Calculated formation energy, density of states near the Fermi level, density and mean nearest-neighbour distance for crystals that contain hafnium

For this exercise we calculated the formation energy, density of states near the Fermi level, density and mean nearest-neighbour distance of 11 crystals that contain hafnium with PBE, using Quantum ESPRESSO 7.5, and collected the results in the table. One should expect PBE to give volumes slightly above the measured ones. The densities are then slightly too low. Whether all of these crystals can be made is not something these calculations can show, and some of them exist only on paper.

```
crystal,structure,formation energy (eV/atom),DOS within 0.2 eV of the Fermi level (states/eV per atom),density (g/cm³),mean nearest-neighbour distance (Å)
Hf7Nb2,P-6m2,0.08,1.0,12.3,2.916
ZrHfHg2Si2,P-3m1,0.03,0.7,10.6,2.802
ZrHfSi2,Pmc2_1,-0.88,0.3,7.8,2.601
HfGaNi2As,I4mm,-0.45,0.6,9.8,2.454
Zr4HfN5,C2/m,-1.75,0.3,8.4,2.271
Hf2CN,C2/m,-1.42,0.2,13.1,2.266
Hf3N2,R3m,-1.35,0.6,13.3,2.258
Hf4TiCN4,R3m,-1.57,0.3,12.0,2.238
HfW2N3,P-3m1,-0.42,0.4,15.2,2.183
HfTi2CN2,P3m1,-1.46,0.4,8.2,2.176
HfN,zinc blende,-1.46,0.3,10.8,2.127
```

The formation energy is highest for Hf7Nb2, at 0.08 eV/atom, and lowest for Zr4HfN5, at −1.75 eV/atom. In most cases, the crystal with the higher formation energy also has the higher density of states near the Fermi level. ZrHfSi2 and HfTi2CN2 go against this. The formation energy is higher for ZrHfSi2 (−0.88 eV/atom) than for HfTi2CN2 (−1.46 eV/atom), whereas the density of states near the Fermi level of ZrHfSi2, 0.3 states/eV per atom, is lower than that of HfTi2CN2, 0.4 states/eV per atom.